Crystals of space group Pm-3m that contain oxygen: minimum direct gap, density and lattice parameter a

The table gives minimum direct gap, density and lattice parameter a for 6 crystals of space group Pm-3m that contain oxygen, calculated with LDA in VASP. Mean atomic masses come from the formulas, not from the calculations.

| crystal | minimum direct gap (eV) | density (g/cm³) | mean atomic mass (u) | a (Å) |
|---|---|---|---|---|
| Li3OF | 5.49 | 2.0 | 11.16 | 3.60 |
| Li3ClO | 4.69 | 2.2 | 14.45 | 3.79 |
| Mg3ZnO4 | 3.69 | 4.6 | 25.29 | 4.18 |
| MgZn3O4 | 2.84 | 6.3 | 35.56 | 4.21 |
| Na3ClO | 2.16 | 2.4 | 24.08 | 4.39 |
| K3ClO | 0.87 | 2.2 | 33.75 | 5.01 |

The largest lattice parameter a is that of K3ClO, at 5.01 Å, and the smallest is that of Li3OF, at 3.60 Å. The order by lattice parameter a is the order by minimum direct gap reversed, without exception.